The electron affinity, ionisation energy and minimum direct gap of films that contain oxygen

We report the calculated electron affinity, ionisation energy and minimum direct gap of 7 films that contain oxygen. All values come from WC runs in GPAW. Before the calculations, each crystal structure was relaxed with LDA.

```
crystal	crystal structure	film	electron affinity (eV)	ionisation energy (eV)	minimum direct gap (eV)
SrCd2Sn3O9(0001)	–	15 Å, Sr at the surface	1.525	3.20	1.678
Sc2TiSiO7(010)	Cm	12.9 Å	2.481	6.25	3.785
Mg2ZnO3(10-10)	P-3m1	5.1 Å	3.745	5.74	1.994
ZnO(100)	P4_2/mnm	5.6 Å	3.946	5.40	1.453
MgCd2Sn3O9(0001)	–	15 Å, Mg at the surface	4.540	6.19	1.691
CdSnO3(0001)	–	15 Å, Cd at the surface	4.889	6.40	1.518
ZnCd2Sn3O9(0001)	–	15 Å, Zn at the surface	5.537	7.08	1.586
```

The largest electron affinity belongs to ZnCd2Sn3O9(0001) (5.537 eV), the smallest to SrCd2Sn3O9(0001) (1.525 eV). In most cases, the electron affinity is larger where the ionisation energy is higher. Sc2TiSiO7(010) departs from this trend: its ionisation energy of 6.25 eV exceeds the 5.40 eV of ZnO(100), yet its electron affinity of 2.481 eV is smaller than the 3.946 eV of ZnO(100). Sc2TiSiO7(010) (ionisation energy 6.25 eV, electron affinity 2.481 eV) and MgCd2Sn3O9(0001) (ionisation energy 6.19 eV, electron affinity 4.540 eV) match in ionisation energy but not in electron affinity.